Calculated values of minimum optical phonon frequency, minimum direct gap, formation energy and maximum zone-centre phonon frequency without LO shift across crystals that contain fluorine

The table lists the minimum optical phonon frequency, minimum direct gap, formation energy and maximum zone-centre phonon frequency without LO shift of 14 crystals that contain fluorine. We calculate all values with PBEsol in VASP 6.6.1.

| crystal | structure | min. optical phonon at Γ (cm⁻¹) | minimum direct gap (eV) | formation energy (eV/atom) | max. phonon at Γ, no LO shift (cm⁻¹) |
|---|---|---|---|---|---|
| CaF2 | rutile | 41.3 | 6.79 | -3.901 | 429.19 |
| LaOF | half-Heusler | 236.4 | 5.00 | -3.880 | 358.52 |
| CaLiF3 | cubic perovskite | -73.2 | 6.65 | -3.402 | 595.72 |
| SrPbF4 | P4/mmm | 80.5 | 4.83 | -3.165 | 340.03 |
| SrBrF | P6_3/mmc | 67.7 | 4.83 | -3.116 | 295.95 |
| KBaF3 | cubic perovskite | -170.6 | 4.40 | -2.917 | 479.91 |
| SrIF | P6_3/mmc | 54.1 | 3.61 | -2.913 | 265.33 |
| CaIF | P4/nmm | 54.1 | 4.14 | -2.910 | 330.46 |
| NaSrCO3F | P-6m2 | -116.3 | 3.56 | -2.384 | 1419.03 |
| Cs2PdF6 | Fm-3m | 60.1 | 2.33 | -2.174 | 586.47 |
| Rb2PtF6 | P-3m1 | 67.9 | 2.59 | -2.172 | 579.18 |
| SrAgTeF | P4/nmm | 55.4 | 1.33 | -1.954 | 253.32 |
| NiF2 | P4_2/mnm | 65.9 | 1.14 | -1.636 | 493.77 |
| KBrF6 | R-3 | 51.7 | 3.92 | -1.601 | 556.78 |

A larger minimum direct gap mostly goes with a lower formation energy in this set. The trend does not hold for KBrF6 and Cs2PdF6. Although the minimum direct gap of KBrF6 is larger (3.92 eV against 2.33 eV), its formation energy is higher (-1.601 eV/atom against -2.174 eV/atom). With -1.601 eV/atom, KBrF6 reaches the highest formation energy of the set. CaF2 marks the other end with -3.901 eV/atom.

The table reports imaginary frequencies with a minus sign. A structure with such a frequency is not stable in the form we consider.